# Crystals that contain thallium: volume per atom and density

We calculated the volume per atom and density of 12 crystals that contain thallium with PBE, using the unnamed code. The table collects the results. Unlike the other columns, the mean atomic mass is taken from the formula alone.

| crystal | structure | mean atomic mass (u) | volume per atom (Å³) | density (g/cm³) |
|---|---|---|---|---|
| Zn2Tl2Ag | I4/mmm | 129.5 | 23.70 | 9.07 |
| Tl3Ru | Cu3Au type | 178.6 | 23.25 | 12.75 |
| Cr2Tl | cubic Laves | 102.8 | 15.45 | 11.05 |
| TlRu3 | Cu3Au type | 126.9 | 15.80 | 13.34 |
| TlPtN | P4/mmm | 137.8 | 22.21 | 10.30 |
| BeTl2 | cubic Laves | 139.3 | 29.58 | 7.82 |
| Tl2F | P4/mmm | 142.6 | 43.92 | 5.39 |
| GaTl2 | I4/mmm | 159.5 | 27.49 | 9.63 |
| TlBTe2 | P-6m2 | 117.6 | 31.13 | 6.27 |
| Tl3I2 | P-3m1 | 173.4 | 42.54 | 6.77 |
| TlBr3 | Cmmm | 111.0 | 46.23 | 3.99 |
| BeTl3 | Cu3Au type | 155.5 | 26.10 | 9.90 |

The density ranges from 3.99 g/cm³ for TlBr3 up to 13.34 g/cm³ for TlRu3. Crystals with a larger volume per atom mostly have a lower density.

Tl3Ru and Cr2Tl go against this. Tl3Ru has the larger volume per atom, 23.25 Å³ to 15.45 Å³, while its density of 12.75 g/cm³ is higher than the 11.05 g/cm³ of Cr2Tl. The larger volume per atom of Tl3Ru would lower its density, but its atoms are heavier, 178.6 u on average against 102.8 u for Cr2Tl. Since density is mean atomic mass over volume per atom, that is enough to make Tl3Ru the denser crystal.